We calculated the mean nearest-neighbour distance and density of 8 crystals of space group Amm2 with PET-OMat-S, running the calculations in UPET. The table gathers the results. The mean atomic mass was not calculated in the usual sense. You can get it from the formula alone.

| crystal | mean nearest-neighbour distance (Å) | density (g/cm³) | mean atomic mass (u) |
|---|---|---|---|
| MnFePd3Pt3 | 2.747 | 14.1 | 126.9 |
| In3Cu3Ag4 | 2.808 | 8.9 | 96.7 |
| TiAl3NiPt | 2.644 | 7.4 | 63.8 |
| IrMoO5 | 1.899 | 6.5 | 52.6 |
| Sr3ZrHfTiO9 | 2.147 | 5.9 | 48.3 |
| GePN3 | 1.694 | 4.0 | 29.1 |
| SrSnS3 | 2.689 | 3.9 | 60.5 |
| SiC7 | 1.595 | 3.3 | 14.0 |

Of all the crystals listed, In3Cu3Ag4 has the largest mean nearest-neighbour distance and SiC7 the smallest mean nearest-neighbour distance, with 2.808 Å and 1.595 Å. As a rough rule, crystals with a higher mean atomic mass also tend to have a larger mean nearest-neighbour distance. MnFePd3Pt3 and In3Cu3Ag4 run against this tendency. MnFePd3Pt3 has the higher mean atomic mass of the two (126.9 u and 96.7 u), while its mean nearest-neighbour distance is smaller (2.747 Å and 2.808 Å).